Worked example: net spin moment per atom and density of states near the Fermi level of crystals that contain iron

In this example, 10 crystals that contain iron are compared. Their net spin moment per atom and density of states near the Fermi level were calculated with r2SCAN, using VASP. For the relaxation of the crystal structures, which was done before these calculations, LDA had been used. It should be kept in mind that the mean atomic mass follows from the formula and is not a result of the calculations.

```
crystal     structure  net moment per atom (μB)  mean atomic mass (u)  DOS within 0.2 eV of the Fermi level (states/eV per atom)
MnFe2NiB4          Pm                     0.448                 33.57                                                      0.298
Fe2CoNiB4          Pm                     0.187                 34.07                                                      0.380
Fe3NiB2          Fmm2                     1.159                 41.31                                                      0.416
Fe5Co3Pd2      P4/mmm                     2.063                 66.89                                                      0.461
Fe5Co3Pt2      P4/mmm                     2.069                 84.62                                                      0.498
Fe2CoNiB2        Fmm2                     0.988                 41.82                                                      0.584
Fe2Ni4SiGe     P4/mmm                     0.902                 55.90                                                      0.594
Fe5Co3Ni2      P4/mmm                     2.118                 57.34                                                      0.844
Fe2CO            R-3m                     1.042                 34.92                                                      0.846
Fe4CoNiPd2        R3m                     1.882                 69.23                                                      0.890
```

When the crystals are compared in pairs, the one with the higher mean atomic mass usually also has the larger net spin moment per atom. The trend does not hold everywhere. Compared with Fe3NiB2, Fe2Ni4SiGe has a higher mean atomic mass (55.90 u against 41.31 u), but its net spin moment per atom is smaller (0.902 μB against 1.159 μB). The table can be split into the 4 crystals that contain boron and the rest. The mean net spin moment per atom is 0.696 μB for the first group and 1.679 μB for the second. The series Fe5Co3Ni2 2.118 μB, Fe5Co3Pd2 2.063 μB, Fe5Co3Pt2 2.069 μB shows that moving one element down its group of the periodic table does not always shift the net spin moment per atom the same way.